This table holds calculated outward shift of the neighbours, maximum atomic spin moment, maximum shift of a host atom and maximum gap near the Fermi level for 10 point defects in crystals that contain lithium. The method is r2SCAN, and the program is the unnamed code.

| crystal | crystal structure | defect | mean outward shift of neighbours (Å) | max. spin moment of an atom (μB) | max. shift of a host atom (Å) | max. gap near the Fermi level (eV) |
|---|---|---|---|---|---|---|
| LiCrSi2O6 | C2/c | Si-on-Cr antisite, cell of 40 atoms | -0.19 | 3.1 | 0.261 | 1.2 |
| Li2CuWMoO8 | P1 | Li vacancy (site 1 of 2), cell of 25 atoms | 0.09 | 0.7 | 0.135 | 1.2 |
| LiAlO2 | R-3m | Al vacancy, cell of 63 atoms | 0.10 | 0.4 | 0.104 | 6.9 |
| LiLa2FeO6 | R-3 | La vacancy, cell of 39 atoms | 0.10 | 2.4 | 0.179 | 0.8 |
| Li2NiO2 | Immm | Li vacancy, cell of 44 atoms | 0.11 | 0.1 | 0.158 | 1.1 |
| LiNbO3 | R3c | Li vacancy, cell of 39 atoms | 0.11 | 0.1 | 0.146 | 3.7 |
| Li2MnN2 | P-3m1 | Mn vacancy, cell of 44 atoms | 0.15 | 2.7 | 0.254 | 0.5 |
| Li2ZrTeO6 | R3 | Te vacancy, cell of 39 atoms | 0.26 | 0.8 | 0.516 | 1.7 |
| NaLiTaNbO6 | R3 | Ta vacancy, cell of 39 atoms | 0.36 | 1.0 | 0.446 | 2.7 |
| KLiTa2O6 | R3 | Ta vacancy (site 1 of 2), cell of 29 atoms | 0.37 | 1.0 | 0.921 | 1.4 |

Crystals with a larger outward shift of the neighbours mostly have a larger maximum shift of a host atom too. Compare the Li vacancy in LiNbO3 and the Si-on-Cr antisite in LiCrSi2O6. The outward shift of the neighbours of the Li vacancy in LiNbO3 is larger, 0.11 Å against -0.19 Å, but its maximum shift of a host atom is smaller: 0.146 Å against 0.261 Å. The maximum shift of a host atom ranges from 0.104 Å for the Al vacancy in LiAlO2 up to 0.921 Å for the Ta vacancy in KLiTa2O6.